**Computed density, formation energy, longitudinal speed of sound and volume per atom of crystals that contain palladium**

The table lists density, formation energy, longitudinal speed of sound and volume per atom for 11 crystals that contain palladium, all calculated with MACE-MPA-0 in MACE.

| crystal | density (g/cm³) | formation energy (eV/atom) | longitudinal speed of sound (km/s) | volume per atom (Å³) |
|---|---|---|---|---|
| CoPdB (Ima2) | 9.430 | -0.075 | 5.45 | 10.3 |
| FeCo2Pd3 (Pmm2) | 9.996 | 0.005 | 5.14 | 13.6 |
| Ti2NiPdSi2 (Pmc2_1) | 6.231 | -0.832 | 6.51 | 14.1 |
| NiPd2PtSi4 (Pm) | 8.441 | -0.560 | 5.36 | 14.2 |
| NiPdGe2 (P4mm) | 8.730 | -0.252 | 4.01 | 14.8 |
| FePd4 (R-3m) | 10.701 | -0.052 | 4.60 | 14.9 |
| Pd6SiGe2 (P3) | 9.854 | -0.586 | 4.54 | 15.2 |
| Pd2SiGe (Pmc2_1) | 8.386 | -0.491 | 4.76 | 15.5 |
| Pd2Si (antifluorite) | 8.496 | -0.631 | 4.81 | 15.7 |
| ZrHfPdP (P2_1/m) | 9.600 | -0.958 | 4.79 | 17.6 |
| Pd4SeS7 (R3) | 5.665 | -0.203 | 3.94 | 17.8 |

In most pairs of crystals, the one with the higher longitudinal speed of sound had the smaller volume per atom. Against this tendency, Pd2Si had a higher longitudinal speed of sound than NiPdGe2 (4.81 km/s and 4.01 km/s) but a larger volume per atom (15.7 Å³ and 14.8 Å³). ZrHfPdP and Pd6SiGe2 were a further exception: ZrHfPdP had the higher longitudinal speed of sound (4.79 km/s against 4.54 km/s), yet its volume per atom was larger than that of Pd6SiGe2 (17.6 Å³ against 15.2 Å³). A mean longitudinal speed of sound of 4.44 km/s was found for the 3 crystals that contain germanium, and of 5.08 km/s for the others.